# Results for crystals that contain silicon: density and volume per atom

For 10 crystals that contain silicon, the density and volume per atom were calculated with GFN1-xTB using tblite, and the results are collected in the table below. The mean atomic mass needs no calculation, since it follows from the formula alone.

| crystal | structure | mean atomic mass (u) | density (g/cm³) | volume per atom (Å³) |
|---|---|---|---|---|
| NiSi | zinc blende | 43.4 | 3.99 | 18.0 |
| SiGe3 | Cc | 61.5 | 4.66 | 21.9 |
| Si11Sn | Pmm2 | 35.6 | 2.61 | 22.6 |
| Si3Ge2 | Cm | 45.9 | 3.33 | 22.9 |
| TaSi5Ge6 | C2 | 63.1 | 4.56 | 23.0 |
| SiGe | Amm2 | 50.4 | 3.62 | 23.1 |
| SiGe3 | P3m1 | 61.5 | 4.30 | 23.7 |
| SiGe5 | P-62m | 65.2 | 4.53 | 23.9 |
| Si4Ge3Sn3 | Imm2 | 68.6 | 4.46 | 25.5 |
| Si7Sn5 | Cm | 65.8 | 4.23 | 25.9 |

The volume per atom ranges from 18.0 Å³ for NiSi to 25.9 Å³ for Si7Sn5. The mean atomic mass and the volume per atom broadly move together. A crystal with a higher mean atomic mass will usually have a larger volume per atom, though not always. The trend does not hold everywhere. Compare SiGe3 (Cc) and Si3Ge2, with a mean atomic mass of 61.5 u and 45.9 u respectively. Although SiGe3 (Cc) has the higher mean atomic mass, its volume per atom of 21.9 Å³ is smaller than the 22.9 Å³ found for Si3Ge2. Averaged over the 3 crystals that contain tin, the volume per atom is 24.7 Å³. The remaining crystals average 22.4 Å³.